### Results for films that contain phosphorus: mean nearest-neighbour distance, ionisation energy and band gap

Here are the mean nearest-neighbour distance, ionisation energy and band gap of 13 films that contain phosphorus. None of these values is taken from experiment: each comes from my own PBEsol calculation in the unnamed plane-wave code.

| crystal | crystal structure | film | mean nearest-neighbour distance (Å) | ionisation energy (eV) | band gap (eV) |
|---|---|---|---|---|---|
| Ga5InP6(010) | Cm | 11.7 Å | 2.35 | 5.340 | 0.97 |
| AlInSbP(11-20) | R3m | 8.4 Å | 2.50 | 4.969 | 0.87 |
| In2AsP(11-20) | R3m | 4.2 Å | 2.53 | 5.250 | 1.61 |
| In5P3N2(11-20) | R3m | 5.8 Å | 2.28 | 5.060 | 0.52 |
| BeSnP2(110) | – | 10 Å, P at the surface | 2.23 | 5.245 | 0.39 |
| Al2GaAs2P(11-20) | P3m1 | 4.0 Å | 2.35 | 5.620 | 1.83 |
| Ga5Sb3AsP(100) | – | 8 Å, P at the surface | 2.48 | 4.773 | 0.76 |
| LaZnPO(100) | P4/nmm | 10.0 Å | 2.33 | 3.909 | 0.89 |
| Mg3P2(11-20) | P-3m1 | 10.3 Å | 2.55 | 4.399 | 0.82 |
| GaInAsP(010) | Cm | 8.1 Å | 2.42 | 5.127 | 1.09 |
| Al4PN3(11-20) | P3m1 | 6.5 Å | 1.89 | 4.912 | 1.41 |
| Be5Sn5As4P6(110) | – | 10 Å, As at the surface | 2.25 | 4.919 | 0.23 |
| BaZn2P2(100) | I4/mmm | 4.0 Å | 2.45 | 3.445 | 1.19 |

The ionisation energy and the band gap do not appear to be related in any clear way here. Although In2AsP(11-20) and BeSnP2(110) have nearly equal ionisation energies, 5.250 eV and 5.245 eV, their band gaps of 1.61 eV and 0.39 eV are clearly different. Of the crystals in the table, 4 contain gallium. Their mean ionisation energy is 5.215 eV, against 4.679 eV for the remaining ones.